**Formation energy, density and volume per atom of crystals of space group Amm2 from calculation**

Calculations with r2SCAN in the unnamed code supply the formation energy, density and volume per atom of 11 crystals of space group Amm2, and the table collects the results. Unlike the other columns, the mean atomic mass is not computed from the calculations. It is fixed by the formula alone.

```
crystal      formation energy (eV/atom)  density (g/cm³)  volume per atom (Å³)  mean atomic mass (u)
KScTi2O6                         -3.168             3.87                11.842                  27.6
Ti5VO10                          -3.159             4.05                11.549                  28.1
Ti5NbO10                         -3.071             4.36                11.727                  30.8
Ti5TaO10                         -3.075             5.14                11.706                  36.3
TiNbAl4                          -0.446             4.34                15.859                  41.5
TiCo4Mo5Si6                      -0.435             7.48                12.925                  58.2
Nb2WCN2                          -0.764            10.51                10.786                  68.3
Sr5CaGeSnO2                      -1.656             4.53                25.691                  70.2
TiWSi2Ge2                        -0.189             8.26                14.520                  72.2
TiNb5AlRu7                       -0.447             9.69                15.269                  89.1
Sr4Bi2PN                         -0.832             5.46                30.931                 101.7
```

Nb2WCN2 stands out with a density of 10.51 g/cm³, the highest in the table, while the density of KScTi2O6, at 3.87 g/cm³, is the lowest. If we order the crystals by density, we see that those with a higher density mostly also have a higher mean atomic mass, though not in every case.

Nb2WCN2 and Sr4Bi2PN run against this tendency. Nb2WCN2 has the higher density (10.51 g/cm³ against 5.46 g/cm³), while its mean atomic mass of 68.3 u is lower than the 101.7 u of Sr4Bi2PN. One might expect the heavier atoms of Sr4Bi2PN to make it the denser crystal, but Sr4Bi2PN is in fact less dense than Nb2WCN2. Each of its atoms occupies more space, 30.931 Å³ compared with 10.786 Å³, and because density is mean atomic mass over volume per atom, this larger volume outweighs the greater mass. Along Ti5VO10 4.05 g/cm³, Ti5NbO10 4.36 g/cm³, Ti5TaO10 5.14 g/cm³, where only one element changes down its group, the density increases from each crystal to the next. Averaged over the 5 crystals that contain oxygen, the density comes to 4.39 g/cm³. The remaining crystals give a mean of 7.62 g/cm³.